**Mean nearest-neighbour distance, density and band gap of crystals that contain oxygen**

Logged here are 11 crystals that contain oxygen with their mean nearest-neighbour distance, density and band gap, computed at the PBE level using VASP.

| crystal | structure | mean nearest-neighbour distance (Å) | density (g/cm³) | band gap (eV) |
|---|---|---|---|---|
| SrRuNO2 | P4/mmm | 2.12 | 6.260 | 0.0 |
| FeAg2O2 | R-3m | 2.27 | 8.088 | 0.0 |
| HfW3O8 | Immm | 2.01 | 10.114 | 0.0 |
| Zn2Cd3CuO6 | P3m1 | 2.06 | 5.982 | 0.0 |
| ScGaIn2O6 | P-6m2 | 2.06 | 5.787 | 1.7 |
| Na2PbO2 | C2/c | 2.22 | 4.647 | 1.9 |
| Hf3TiO8 | C2/m | 2.03 | 8.082 | 2.5 |
| LaAl2BiO6 | Imm2 | 2.02 | 7.410 | 3.0 |
| KTa2HO6 | R3 | 1.88 | 5.560 | 3.8 |
| LaPO4 | Cmcm | 1.77 | 5.366 | 3.9 |
| ScB3O6 | C2 | 1.45 | 2.412 | 4.2 |

The density is highest for HfW3O8 (10.114 g/cm³) and lowest for ScB3O6 (2.412 g/cm³). Where the band gap is larger, the density is mostly lower, though not in every case. Compare Hf3TiO8 and Zn2Cd3CuO6. Although Hf3TiO8 has the larger band gap (2.5 eV, with 0.0 eV for Zn2Cd3CuO6), its density is higher, at 8.082 g/cm³ against 5.982 g/cm³.